Table of maximum shift of a host atom, maximum atomic spin moment and gap between filled and empty levels for a set of point defects in crystals that contain oxygen

Here are 9 point defects in crystals that contain oxygen with their maximum shift of a host atom, maximum atomic spin moment and gap between filled and empty levels. Every value was computed with PBE, and the runs were done in VASP.

```
crystal    crystal structure                                      defect  max. shift of a host atom (Å)  max. spin moment of an atom (μB)  gap between filled and empty levels (eV)
CrBiO3                   R32   O vacancy (6-fold site), cell of 29 atoms                           0.31                             3.438                                      0.02
NiN2O6                  Pa-3                 N vacancy, cell of 35 atoms                           1.22                             1.585                                      0.25
ScInSi2O7                 C2                Si vacancy, cell of 32 atoms                           1.25                             0.719                                      0.00
Li2CuO2                 Immm                 O vacancy, cell of 24 atoms                           0.23                             0.541                                      0.20
MgCdSn2O6                 R3  Sn vacancy (site 2 of 2), cell of 39 atoms                           0.46                             0.494                                      0.00
Al2O3                    R-3  Al vacancy (site 3 of 3), cell of 39 atoms                           0.19                             0.436                                      0.00
LaYAl2O6                 R32                Al vacancy, cell of 39 atoms                           0.61                             0.363                                      0.07
W3MoO12                 P4mm   W vacancy (site 2 of 3), cell of 31 atoms                           1.77                             0.252                                      0.00
TaAlPb2O6             P4/mmm  O vacancy (next to 2 Ta), cell of 29 atoms                           0.11                             0.006                                      0.00
```

The W vacancy in W3MoO12 stands out with the largest maximum shift of a host atom in the table (1.77 Å), and the O vacancy in TaAlPb2O6 has the smallest maximum shift of a host atom (0.11 Å). The maximum atomic spin moment does not follow the maximum shift of a host atom in any obvious way here.